For 8 crystals that contain tellurium, I calculated density and volume per atom with PBE+D3(BJ) in the unnamed code, and the table collects them. Mean atomic masses are taken from the formulas rather than calculated.

| crystal | density (g/cm³) | mean atomic mass (u) | volume per atom (Å³) |
|---|---|---|---|
| Ga4TeS3 (P3m1) | 4.43 | 62.8 | 23.5 |
| Sn2TeS3 (P2_1/m) | 5.10 | 76.9 | 25.0 |
| Ga2TeSe (P-3m1) | 5.28 | 86.5 | 27.2 |
| SnTeS (P2_1/m) | 5.81 | 92.8 | 26.5 |
| Re2Mo2Te3Se2S3 (Cm) | 8.27 | 100.1 | 20.1 |
| In4Te2SeS (P3m1) | 5.43 | 103.2 | 31.6 |
| Bi2As2Te3Se3 (Cm) | 7.01 | 118.8 | 28.1 |
| In2Te3 (C2/m) | 6.59 | 122.5 | 30.8 |

For Re2Mo2Te3Se2S3 the volume per atom is 20.1 Å³, the smallest in the set, whereas In4Te2SeS reaches 31.6 Å³, the largest. Mostly, the crystals with a higher mean atomic mass also show a larger volume per atom. Not every crystal follows the trend. For Re2Mo2Te3Se2S3 the mean atomic mass is 100.1 u, higher than the 76.9 u of Sn2TeS3, and still its volume per atom (20.1 Å³) is smaller than that of Sn2TeS3 (25.0 Å³). Averaged over the 5 crystals that contain sulfur, the volume per atom is 25.3 Å³, compared with 28.7 Å³ for the rest.